Using VASP at the PBE+D3(BJ) level, I obtained the mean nearest-neighbour distance and minimum direct gap for 7 crystals that contain titanium, as tabulated below.

| crystal | structure | mean nearest-neighbour distance (Å) | minimum direct gap (eV) |
|---|---|---|---|
| ZrTiCl8 | P2 | 2.3260 | 2.5 |
| HfTiI8 | P2 | 2.7076 | 1.1 |
| TiPbBr6 | R3 | 2.5810 | 1.4 |
| ZrTiSn2S8 | P2 | 2.4745 | 0.3 |
| TiSn3Se6S2 | P3m1 | 2.6391 | 0.4 |
| TiSn3S8 | P-3m1 | 2.5398 | 0.6 |
| ZrTiI8 | C2 | 2.7166 | 1.1 |

Within this table, the minimum direct gap and the mean nearest-neighbour distance appear to be unrelated. The mean nearest-neighbour distance ranges from 2.3260 Å for ZrTiCl8 to 2.7166 Å for ZrTiI8.